This table holds electron affinity, ionisation energy and band gap for 8 single layers. The calculations used PBEsol as implemented in VASP 6.6.1. The relaxed structures come from PBE.

```
crystal     electron affinity (eV)  ionisation energy (eV)  band gap (eV)
Ga6Te2SeS3                     4.1                     5.7           1.62
InTe                           3.9                     5.1           1.15
WMoSe4                         3.8                     5.3           1.47
As2Se3                         3.8                     5.5           1.72
GeSe                           3.5                     4.6           1.08
Ge4Se3S                        3.5                     4.6           1.15
SiS2                           3.2                     6.6           3.38
MgBeCl4                        2.1                     8.0           5.85
```

A higher ionisation energy tends to go with a larger band gap. Not all crystals follow this. Ga6Te2SeS3 has a higher ionisation energy than As2Se3, 5.7 eV against 5.5 eV. Its band gap, 1.62 eV, is still smaller than the 1.72 eV of As2Se3. Across the table, the band gap ranges from 1.08 eV for GeSe to 5.85 eV for MgBeCl4. For the 5 crystals that contain selenium, the band gap averages 1.41 eV. The remaining crystals average 3.46 eV.